# Effective hole mass and effective electron mass computed for a set of crystals that contain aluminium

Computed values of the effective hole mass and effective electron mass are given for 15 crystals that contain aluminium. We used RPBE within SIESTA 5.4.2. Structural relaxation preceded these calculations and used PBEsol. We list the mean atomic mass for reference. It derives from the formula, not from the calculations.

```
crystal             hole mass (mₑ)  mean atomic mass (u)  electron mass (mₑ)
Al6Sb3As2P (Pm)                0.2                    59                0.20
ScAl2GaO6 (Pm)                 3.1                    26                0.42
AlInAsP (Pm)                   0.2                    62                0.14
AlGaIn4As6 (Cm)                0.1                    84                0.03
LaYAl2O6 (I-42m)               1.1                    38                0.65
Al5In2As7 (I-4m2)              0.2                    64                0.13
MgAlInO4 (R3m)                 2.6                    33                0.32
Al2Ga5As6P (R3m)               0.2                    63                0.07
AlGa3In2N6 (P3m1)              0.5                    46                0.13
AlBiO3 (R3c)                   1.5                    57                0.41
YAl2GaN4 (P-42m)               1.5                    34                0.24
AlGaInN3 (Cm)                  0.5                    42                0.18
Al5InN6 (P3m1)                 0.8                    28                0.41
Y2ScAlIn4N8 (P3m1)             0.6                    51                0.19
AlIn2AsP2 (P3m1)               0.2                    66                0.09
```

Among these crystals, the effective hole mass is largest for ScAl2GaO6 (3.1 mₑ). It is smallest for AlGaIn4As6 (0.1 mₑ). Crystals with a larger effective hole mass tend to have a lower mean atomic mass. The trend is not strict. AlBiO3 and AlGaInN3 run against this trend. AlBiO3 has the larger effective hole mass (1.5 mₑ against 0.5 mₑ). Yet its mean atomic mass is higher (57 u against 42 u). We separate the 4 crystals that contain oxygen from the rest. Their mean effective hole mass is 2.1 mₑ, against 0.5 mₑ for the others.